# The electron affinity, surface energy and ionisation energy of films with (100) faces

For 6 films with (100) faces, the electron affinity, surface energy and ionisation energy were computed with PBEsol in VASP, and the results appear in the table.

| crystal | crystal structure | film | electron affinity (eV) | surface energy (J/m²) | ionisation energy (eV) |
|---|---|---|---|---|---|
| AlGaInAs3(100) | Imm2 | 4.1 Å | 3.76 | 0.556 | 5.183 |
| MgH2(100) | rutile | 15.6 Å | 2.95 | 0.659 | 5.999 |
| AlGaInSb3(100) | Imm2 | 8.9 Å | 4.02 | 0.531 | 4.619 |
| CaMnO3(100) | Pnma | 7.9 Å | 5.25 | 1.180 | 5.480 |
| Zn3TeSeS(100) | Imm2 | 6.1 Å | 3.78 | 0.408 | 5.249 |
| RuWO4(100) | P-42_1m | 7.1 Å | 5.70 | 1.582 | 5.721 |

Crystals with a higher surface energy mostly had a higher ionisation energy as well. Not every pair followed this tendency. AlGaInAs3(100) had the higher surface energy (0.556 J/m² against 0.408 J/m² for Zn3TeSeS(100)), yet its ionisation energy was lower: 5.183 eV against 5.249 eV. No crystal in the table exceeded the surface energy of RuWO4(100), which came to 1.582 J/m², and none fell below the 0.408 J/m² of Zn3TeSeS(100).